**Crystals that contain chlorine and their density, volume per atom and minimum direct gap**

Below are 12 crystals that contain chlorine. The columns give their density, volume per atom and minimum direct gap. These values come from PBEsol calculations in VASP 6.6.1. The mean atomic mass is not a calculated result. It follows from the formula.

```json
[
  {"crystal": "Cs5Br2Cl3 (Immm)", "density (g/cm³)": 3.570, "mean atomic mass (u)": 93.07, "volume per atom (Å³)": 43.287, "minimum direct gap (eV)": 4.413},
  {"crystal": "CsLuCl4 (P4_2/nmc)", "density (g/cm³)": 3.164, "mean atomic mass (u)": 74.95, "volume per atom (Å³)": 39.338, "minimum direct gap (eV)": 4.900},
  {"crystal": "SICl (R-3)", "density (g/cm³)": 3.016, "mean atomic mass (u)": 64.80, "volume per atom (Å³)": 35.681, "minimum direct gap (eV)": 1.494},
  {"crystal": "Cs2CuBiCl6 (Fm-3m)", "density (g/cm³)": 4.480, "mean atomic mass (u)": 75.10, "volume per atom (Å³)": 27.838, "minimum direct gap (eV)": 1.773},
  {"crystal": "LaTeCl (P4/nmm)", "density (g/cm³)": 6.100, "mean atomic mass (u)": 100.65, "volume per atom (Å³)": 27.398, "minimum direct gap (eV)": 0.441},
  {"crystal": "CsCuCl2 (P4/nmm)", "density (g/cm³)": 4.217, "mean atomic mass (u)": 66.84, "volume per atom (Å³)": 26.316, "minimum direct gap (eV)": 1.776},
  {"crystal": "Na6HS2Cl (C2)", "density (g/cm³)": 1.556, "mean atomic mass (u)": 23.85, "volume per atom (Å³)": 25.463, "minimum direct gap (eV)": 2.644},
  {"crystal": "SrAgSCl (P4/nmm)", "density (g/cm³)": 4.961, "mean atomic mass (u)": 65.75, "volume per atom (Å³)": 22.006, "minimum direct gap (eV)": 1.248},
  {"crystal": "Cu2BrCl (Pmc2_1)", "density (g/cm³)": 5.000, "mean atomic mass (u)": 60.61, "volume per atom (Å³)": 20.130, "minimum direct gap (eV)": 0.541},
  {"crystal": "Na2ClF (P4/mmm)", "density (g/cm³)": 2.324, "mean atomic mass (u)": 25.11, "volume per atom (Å³)": 17.942, "minimum direct gap (eV)": 5.173},
  {"crystal": "Cu3BrCl2 (I4/mmm)", "density (g/cm³)": 5.685, "mean atomic mass (u)": 56.91, "volume per atom (Å³)": 16.621, "minimum direct gap (eV)": 1.343},
  {"crystal": "Sc2Cl3F3 (P-6m2)", "density (g/cm³)": 3.446, "mean atomic mass (u)": 31.66, "volume per atom (Å³)": 15.254, "minimum direct gap (eV)": 2.159}
]
```

Crystals with a higher density mostly have a smaller minimum direct gap. This is a tendency, not a strict rule. An exception: Cs5Br2Cl3 has a density of 3.570 g/cm³, above the 3.016 g/cm³ of SICl. Its minimum direct gap, 4.413 eV, is larger than the 1.494 eV of SICl. Calculations of this kind do not show whether all of these crystals can be made. Some exist only on paper.